Calculated distance to the site's neighbours and change in volume per atom for 6 point defects in crystals that contain indium are tabulated here. Method: vdW-DF3-opt2, program: Quantum ESPRESSO.

\begin{tabular}{lrrrr}
\hline
crystal & crystal structure & defect & mean distance to neighbours (Å) & change in volume (\%) \\
\hline
In2CdO4 & spinel & 12.5\% Ga & 2.05 & -2.3 \\
InAs & zinc blende & Te-doped, cell of 32 atoms & 2.83 & 2.1 \\
AlInP2 & I-42d & Cd-doped, cell of 32 atoms & 2.56 & -0.1 \\
Sc3InN & Pm-3m & O-doped, cell of 40 atoms & 2.24 & -0.2 \\
CuInS2 & I-42d & Cl-doped, cell of 32 atoms & 2.72 & 2.0 \\
InSb & zinc blende & Na-doped, cell of 32 atoms & 2.91 & 0.5 \\
\hline
\end{tabular}

Where the distance to the site's neighbours is larger, the change in volume per atom is larger in most cases. Not every pair follows this. For Na-doped InSb the distance to the site's neighbours is 2.91 Å, for Te-doped InAs it is 2.83 Å, yet the change in volume per atom of Na-doped InSb, at 0.5 %, is smaller than the 2.1 % of Te-doped InAs.